In this example we computed the maximum shift of a host atom, maximum gap near the Fermi level and outward shift of the neighbours of 6 point defects in crystals that contain lithium. Every calculation used PBE and was run in the unnamed code.

| crystal | crystal structure | defect | max. shift of a host atom (Å) | max. gap near the Fermi level (eV) | mean outward shift of neighbours (Å) |
|---|---|---|---|---|---|
| LiAuS | Fddd | Li vacancy, cell of 23 atoms | 0.2 | 1.6 | 0.101 |
| LiCrSi2O6 | C2/c | Si vacancy, cell of 39 atoms | 1.8 | 0.4 | 0.200 |
| Na4Li2MnCl8 | I4/mmm | Li-on-Na antisite, cell of 30 atoms | 0.1 | 2.5 | -0.106 |
| LiIn2CuSe4 | I-4 | Se vacancy, cell of 31 atoms | 0.7 | 0.6 | 0.055 |
| Li2CuWMoO8 | P1 | Li vacancy (site 1 of 2), cell of 25 atoms | 0.2 | 1.5 | 0.108 |
| LiF | rock salt | F vacancy, cell of 53 atoms | 0.0 | 5.8 | 0.045 |

Looking down the maximum gap near the Fermi level column, we found the largest value for the F vacancy in LiF (5.8 eV) and the smallest for the Si vacancy in LiCrSi2O6 (0.4 eV). The maximum gap near the Fermi level and the maximum shift of a host atom tended to move in opposite directions. Crystals whose maximum gap near the Fermi level was larger mostly had a maximum shift of a host atom that was smaller.